### Densities of states near the Fermi level across crystals of two elements

Calculated densities of states near the Fermi level for 11 crystals of two elements follow. Method: PW91, program: SIESTA. The crystal structures used here had been relaxed with PBE. Atomic masses were taken from the formulas. They are not calculation output.

| crystal | DOS within 0.2 eV of the Fermi level (states/eV per atom) | mean atomic mass (u) |
|---|---|---|
| Ge3C (P-3m1) | 0.1 | 57.5 |
| GaMo3 (Pm-3n) | 0.5 | 89.4 |
| YCd2 (P6/mmm) | 0.7 | 104.6 |
| Hf2Nb (P-3m1) | 0.9 | 150.0 |
| NiSi (P2_13) | 0.3 | 43.4 |
| TaMo4 (Fmmm) | 0.5 | 113.0 |
| Re3B (Cmcm) | 0.6 | 142.4 |
| HfSi2 (Cmcm) | 0.2 | 78.2 |
| HfCo (CsCl type) | 0.9 | 118.7 |
| Ni3Pt (Cu3Au type) | 1.6 | 92.8 |
| FeMo2 (Fmmm) | 0.7 | 82.6 |

Crystals with a higher mean atomic mass mostly have a higher density of states near the Fermi level as well. Re3B and Ni3Pt break the pattern. Mean atomic mass: 142.4 u for Re3B, 92.8 u for Ni3Pt. Density of states near the Fermi level: 0.6 states/eV per atom for Re3B, 1.6 states/eV per atom for Ni3Pt, so the density of states near the Fermi level of Re3B is lower. The highest density of states near the Fermi level in the table belongs to Ni3Pt (1.6 states/eV per atom), the lowest to Ge3C (0.1 states/eV per atom).